Surface energy and electron affinity of films with (100) faces

Below are 17 films with (100) faces. The surface energy and electron affinity shown for them are PBE results from SIESTA.

| crystal | crystal structure | film | surface energy (J/m²) | electron affinity (eV) |
|---|---|---|---|---|
| HfGeO4(100) | Cmmm | 6.5 Å | 0.61 | 6.4 |
| ZnSnO3(100) | C2/m | 12.6 Å | 0.72 | 5.7 |
| LiMnAsO4(100) | I-4 | 10.0 Å | 0.62 | 4.2 |
| Sc2GeTe4(100) | I-4m2 | 5.9 Å | 0.17 | 4.1 |
| AlGaInAs3(100) | Imm2 | 8.3 Å | 0.59 | 3.8 |
| Ga2InBi3(100) | I-4m2 | 9.3 Å | 0.31 | 3.8 |
| ZrO2(100) | P4_2/mnm | 12.3 Å | 1.12 | 3.7 |
| Pb2SeS(100) | Pmmn | 8.6 Å | 0.31 | 3.4 |
| Al4N3F3(100) | C2 | 16.4 Å | 1.87 | 3.1 |
| HfNbO4(100) | Pmmn | 7.1 Å | 0.82 | 3.0 |
| ScGaO3(100) | C2/m | 12.7 Å | 0.57 | 3.0 |
| HfO2(100) | Pca2_1 | 7.9 Å | 1.28 | 2.9 |
| LiBeAs(100) | P4/nmm | 7.5 Å | 0.76 | 2.8 |
| BaTa2O6(100) | Pbam | 6.1 Å | 0.84 | 2.7 |
| Na2HgO2(100) | I4/mmm | 6.9 Å | 0.71 | 1.7 |
| Sr4Sb2O(100) | I4/mmm | 5.0 Å | 0.66 | 1.2 |
| BaHCl(100) | P4/nmm | 11.1 Å | 0.49 | 0.6 |

Al4N3F3(100) has the highest surface energy here, 1.87 J/m². Sc2GeTe4(100) has the lowest, 0.17 J/m². For these crystals, the electron affinity and the surface energy show no clear link.